### Computed maximum zone-centre phonon frequency without LO shift, formation energy and minimum optical phonon frequency for crystals of space group Pmm2

Using PBEsol in VASP, we calculated the maximum zone-centre phonon frequency without LO shift, formation energy and minimum optical phonon frequency of 9 crystals of space group Pmm2, and the results are collected in the table below. The mean atomic mass needs no calculation of this kind, as it follows from the formula alone.

| crystal | mean atomic mass (u) | max. phonon at Γ, no LO shift (cm⁻¹) | formation energy (eV/atom) | min. optical phonon at Γ (cm⁻¹) |
|---|---|---|---|---|
| CuAuIBr | 116.8 | 153.54 | -0.13 | -28.06 |
| Zn4Te3Se | 90.4 | 207.18 | -0.45 | 46.34 |
| V3Zn | 54.6 | 279.27 | 0.11 | -143.43 |
| KYSO | 44.0 | 424.54 | -2.10 | 58.54 |
| GaInAsN | 68.4 | 442.77 | -0.02 | 77.62 |
| PdPtS2 | 91.4 | 455.42 | -0.43 | 38.31 |
| Al4SbP2N | 38.2 | 630.56 | -0.49 | 70.29 |
| ZrHf3O8 | 62.9 | 694.92 | -3.62 | 82.77 |
| CsLiTa2O6 | 59.8 | 911.08 | -2.63 | 65.06 |

For maximum zone-centre phonon frequency without LO shift, CsLiTa2O6 sits at the upper end of the table with 911.08 cm⁻¹ and CuAuIBr at the lower end with 153.54 cm⁻¹. As a loose trend, the minimum optical phonon frequency is higher in those crystals whose maximum zone-centre phonon frequency without LO shift is higher. The trend is not without exceptions. The maximum zone-centre phonon frequency without LO shift of PdPtS2 is higher than that of KYSO, 455.42 cm⁻¹ compared with 424.54 cm⁻¹, but the minimum optical phonon frequency of PdPtS2 is lower: 38.31 cm⁻¹ against 58.54 cm⁻¹. A further exception comes from CsLiTa2O6 and GaInAsN. The maximum zone-centre phonon frequency without LO shift of CsLiTa2O6 is higher, 911.08 cm⁻¹ compared with 442.77 cm⁻¹, but its minimum optical phonon frequency of 65.06 cm⁻¹ is lower than the 77.62 cm⁻¹ found for GaInAsN. Those 3 crystals that contain oxygen come out at 676.85 cm⁻¹ for the mean maximum zone-centre phonon frequency without LO shift, and the remaining crystals at 361.46 cm⁻¹.

In the table of phonon frequencies, a negative value stands for an imaginary frequency, which means the structure is not stable in this form.